**Computed change in volume per atom and distance to the site's neighbours of iron-doped crystals**

This table records the calculated change in volume per atom and distance to the site's neighbours for 10 iron-doped crystals. All calculations were done with PET-OMat-S in UPET 0.3.1.

| crystal | crystal structure | defect | change in volume (%) | mean distance to neighbours (Å) |
|---|---|---|---|---|
| Y2Si2O7 | C2/m | Fe-doped, cell of 33 atoms | 2.423 | 1.84 |
| YScSi2O7 | C2 | Fe-doped, cell of 33 atoms | 2.417 | 1.85 |
| Al6C3N2 | R-3m | Fe-doped, cell of 44 atoms | -0.866 | 1.88 |
| SiSn6O8 | F-43m | Fe-doped, cell of 60 atoms | 1.550 | 1.89 |
| AlCuO2 | P6_3/mmc | Fe-doped, cell of 32 atoms | 0.549 | 1.90 |
| InGaZnO4 | R3m | Fe-doped, cell of 49 atoms | 0.178 | 1.98 |
| Al2InAsN2 | I-4m2 | Fe-doped, cell of 30 atoms | -2.577 | 2.08 |
| ZrTiN2 | C2 | Fe-doped, cell of 32 atoms | 0.080 | 2.23 |
| Ta2Si | I4/mcm | Fe-doped, cell of 24 atoms | -0.299 | 2.58 |
| Ag | fcc | Fe-doped, cell of 27 atoms | -0.933 | 2.89 |

On the whole, the distance to the site's neighbours was smaller where the change in volume per atom was larger, although the tendency was not strict. The tendency did not hold for Fe-doped InGaZnO4 and Fe-doped Al6C3N2. Although the change in volume per atom of Fe-doped InGaZnO4 was larger (0.178 %, compared with -0.866 %), its distance to the site's neighbours came out larger (1.98 Å, compared with 1.88 Å).

The tendency was also broken by Fe-doped Ta2Si and Fe-doped Al2InAsN2. At -0.299 %, the change in volume per atom of Fe-doped Ta2Si was larger than the -2.577 % of Fe-doped Al2InAsN2, but the distance to the site's neighbours of Fe-doped Ta2Si, at 2.58 Å, was larger than the 2.08 Å found for Fe-doped Al2InAsN2. The largest change in volume per atom in the table was found for Fe-doped Y2Si2O7 (2.423 %), the smallest change in volume per atom for Fe-doped Al2InAsN2 (-2.577 %).